**Calculated density of states near the Fermi level and Fermi velocity of crystals that contain hafnium**

The table below gives calculated density of states near the Fermi level and Fermi velocity for 9 crystals that contain hafnium, obtained with r2SCAN+rVV10 as implemented in VASP 6.6.1. The calculations use structures previously relaxed with a different method, PBEsol. Unlike the other columns, the mean atomic mass comes straight from the composition and involves no calculation of the crystal.

| crystal | mean atomic mass (u) | DOS within 0.2 eV of the Fermi level (states/eV per atom) | mean Fermi velocity (×10⁵ m/s) |
|---|---|---|---|
| BaHfPCl (R3m) | 96 | 0.3 | 3.03 |
| HfTiGe2 (Amm2) | 93 | 0.4 | 4.29 |
| HfWN2 (P-3m1) | 98 | 0.2 | 4.41 |
| HfPt (Cmcm) | 187 | 0.4 | 4.53 |
| HfTiN2 (R3m) | 64 | 0.3 | 5.22 |
| HfNbSi2 (Pmmm) | 82 | 0.5 | 5.75 |
| ZrHfN2 (P-6m2) | 74 | 0.2 | 6.08 |
| HfTiCN (R3m) | 63 | 0.3 | 7.06 |
| ZrHfCN (R3m) | 74 | 0.2 | 8.99 |

The values of Fermi velocity span from 3.03 ×10⁵ m/s (BaHfPCl) up to 8.99 ×10⁵ m/s (ZrHfCN). Sorting the table by Fermi velocity shows that the mean atomic mass is mostly lower where the Fermi velocity is higher, though not in every case. HfPt and BaHfPCl go against this tendency. The Fermi velocity of HfPt is higher (4.53 ×10⁵ m/s compared with 3.03 ×10⁵ m/s), but its mean atomic mass, at 187 u, is higher than the 96 u of BaHfPCl. The 5 crystals that contain nitrogen have a mean Fermi velocity of 6.35 ×10⁵ m/s. For the remaining entries the mean is 4.40 ×10⁵ m/s.